The surface energy and band gap of the 18 films that contain indium in the following table are calculated values, obtained with r2SCAN as implemented in VASP.

```
crystal,crystal structure,film,surface energy (J/m²),band gap (eV)
Lu2InPd2(100),P4/mbm,3.8 Å,1.4,0.00
Ga2InSbAs2(100),Imm2,4.2 Å,0.4,1.54
In2Pd(010),I4/mmm,9.1 Å,0.7,0.00
ScInN2(010),Pmmn,4.6 Å,1.1,1.59
Sc3In2N5(010),Immm,9.1 Å,1.1,1.67
Al3GaInP5(11-20),R3m,3.9 Å,0.7,2.47
Al2In3As3P2(11-20),R3m,8.3 Å,0.7,1.63
La4InTe3(100),I4/mmm,9.6 Å,0.5,0.00
LiInO2(110),I4_1/amd,4.6 Å,1.8,1.45
In5As4P(100),I-4m2,6.4 Å,0.6,0.74
In3Ag2(0001),P-3m1,5.8 Å,0.5,0.00
CaIn2(11-20),P6_3/mmc,9.7 Å,0.9,0.00
Al2GaInN4(100),I-4,9.0 Å,2.9,0.72
Ga2InAs2P(100),Imm2,4.1 Å,0.6,1.99
In5Sb2P3(11-20),R3m,6.5 Å,0.5,0.74
In2SbAs(110),I-42d,13.4 Å,0.5,0.82
ScIn2N3(100),Cmc2_1,5.3 Å,1.6,1.07
Nb8In(100),I4/mmm,4.9 Å,2.7,0.00
```

Averaged over the 4 entries that contain gallium, the band gap is 1.68 eV, compared with 0.69 eV for the rest. No consistent pattern links the band gap to the surface energy among the crystals listed.